In this round I calculated density, lattice parameter c and maximum zone-centre phonon frequency without LO shift for 7 crystals of space group Imm2 using LAMMPS with Tersoff, and I list the values here.

| crystal | density (g/cm³) | c (Å) | max. phonon at Γ, no LO shift (cm⁻¹) |
|---|---|---|---|
| Si3Ge | 3.2 | 6.7118 | 523.32 |
| SiGe5 | 4.9 | 5.6158 | 427.12 |
| SiGe2 | 4.4 | 5.5774 | 443.01 |
| Si2Ge | 3.4 | 5.5006 | 514.11 |
| Si5Ge | 2.9 | 5.4640 | 530.88 |
| Si9Ge | 2.7 | 5.4516 | 532.21 |
| Si9C | 2.5 | 5.3302 | 820.50 |

Si9C comes out with the highest maximum zone-centre phonon frequency without LO shift in the table, 820.50 cm⁻¹, while the lowest maximum zone-centre phonon frequency without LO shift, 427.12 cm⁻¹, belongs to SiGe5. In this table the ranking by density is the ranking by maximum zone-centre phonon frequency without LO shift in reverse.